Calculated values (LDA, SIESTA) of the change in volume per atom and maximum gap near the Fermi level are tabulated for 13 point defects in crystals that contain selenium.

| crystal | crystal structure | defect | change in volume (%) | max. gap near the Fermi level (eV) |
|---|---|---|---|---|
| Pb4Se3S | Pmm2 | 16.7% I | 3.67 | 0.2 |
| Sc2GeSb2Se7 | P-3m1 | 14.3% I | 3.03 | 0.2 |
| GeSb2Se4 | R3m | As-doped, cell of 28 atoms | −1.05 | 0.2 |
| W2SeS3 | P3m1 | 8.33% P | −0.54 | 0.3 |
| WMoTeSe3 | P3m1 | Cr-doped, cell of 24 atoms | −0.92 | 0.4 |
| W4Te3Se5 | Cm | 10% P | −0.72 | 0.5 |
| Li2HfPbSe4 | Pmm2 | Bi-doped, cell of 32 atoms | −0.99 | 0.5 |
| ZnCd3Se4 | P-43m | In-doped, cell of 32 atoms | 2.61 | 0.5 |
| NaInSe2 | R-3m | 25% Ti | −2.42 | 0.6 |
| Cd2SeS | P3m1 | Hg-doped, −2.4% biaxial strain in the (0001) plane, cell of 36 atoms | 0.09 | 0.7 |
| Cd4PbSe5 | Imm2 | 12.5% Al | −4.56 | 0.8 |
| Mg4TeSe3 | P-43m | Sb-doped, cell of 32 atoms | 1.54 | 1.3 |
| Zn4SeS3 | Pm | 16.7% Cl | 3.31 | 1.8 |

The change in volume per atom does not follow the maximum gap near the Fermi level in any clear way here.